For 18 crystals that contain titanium, the table gives the density and volume per atom as calculated with PBE in VASP 6.6.1.

```
crystal      structure  density (g/cm³)  volume per atom (Å³)
TiBe3AlB4       P6/mmm              1.7                 15.35
TiAl3            F-43m              2.5                 21.34
TiSi16              P1              2.6                 18.84
Sr2TiC2         P6/mmm              2.6                 30.97
Li2TiO2         P6/mmm              3.2                  9.76
Ti2Al      cubic Laves              4.0                 17.09
Ti3PdSi          Pm-3m              4.4                 20.85
Ti3PdSi         P4/mmm              5.1                 18.03
Ti2SiGe2         P-3m1              5.4                 16.52
Ti3Br       Cu3Au type              5.5                 17.02
Ti3PdSi           Cmmm              5.7                 16.20
Ti4W             Im-3m              5.9                 20.98
TiGaSb           P-6m2              6.4                 20.80
Ti2RuC3           Immm              6.4                 10.01
NaTi3Bi2        P6/mmm              6.6                 24.41
Zr3TiN4         P4/mmm              6.8                 11.60
TiNi3C           Pm-3m              7.1                 11.11
Hf3Ti         P6_3/mmc             11.4                 21.23
```

Across these crystals, the volume per atom gives no clear indication of the density. Density is the mean atomic mass divided by the volume per atom. With the mass in u and the volume in Å³, multiplying by 1.6605 gives g/cm³. Of the crystals listed, Hf3Ti has the highest density, at 11.4 g/cm³, and TiBe3AlB4 the lowest density, at 1.7 g/cm³. For the 3 crystals that contain aluminium, the density averages 2.7 g/cm³. The remaining crystals average 5.7 g/cm³. Although the volume per atom of TiAl3 (21.34 Å³) is close to that of Hf3Ti (21.23 Å³), their density differs clearly: 2.5 g/cm³ against 11.4 g/cm³.